The following table gives the band gap and elastic constant C33 of 8 crystals of space group R-3m, as calculated with rev-vdW-DF2 in CP2K 2026.2.

```
crystal  band gap (eV)  C33 (GPa)
Sb2Se3            0.00      42.84
Sb2S3             0.17      45.24
GeSn              0.00      78.30
Zr2Si             0.00     147.67
Ti2Si             0.00     158.67
SiGe              0.36     162.04
SrZrN2            0.20     331.57
GaInN2            0.25     378.72
```

The elastic constant C33 and the band gap tended to rise together: where the elastic constant C33 was higher, the band gap was usually larger as well. An exception to this tendency was Ti2Si: its elastic constant C33 was higher than that of Sb2S3 (158.67 GPa against 45.24 GPa), yet its band gap was smaller (0.00 eV against 0.17 eV).